For 8 crystals that contain gallium, band gaps were computed using LDA in GPAW 26.7.0, and the results are collected below. Geometries come from an earlier relaxation with PBEsol. No calculation lies behind the mean atomic mass. It is fixed by the composition in the formula.

| crystal | band gap (eV) | mean atomic mass (u) |
|---|---|---|
| Al2Ga5InN8 (P-42m) | 1.95 | 39 |
| GaInO3 (R3) | 1.58 | 47 |
| YScGaN3 (P3m1) | 0.70 | 41 |
| AlGaSbP (Pmm2) | 0.21 | 62 |
| Al4Ga2As3N3 (P3m1) | 0.00 | 43 |
| Ga2In4Sb3As3 (P3m1) | 0.00 | 99 |
| GaIn3P4 (I-43m) | 0.00 | 67 |
| CaGa2 (Imma) | 0.00 | 60 |

The band gap mostly runs against the mean atomic mass here, with some exceptions. AlGaSbP and Al4Ga2As3N3 go against this: AlGaSbP has the higher mean atomic mass (62 u against 43 u), yet its band gap is larger, 0.21 eV against 0.00 eV.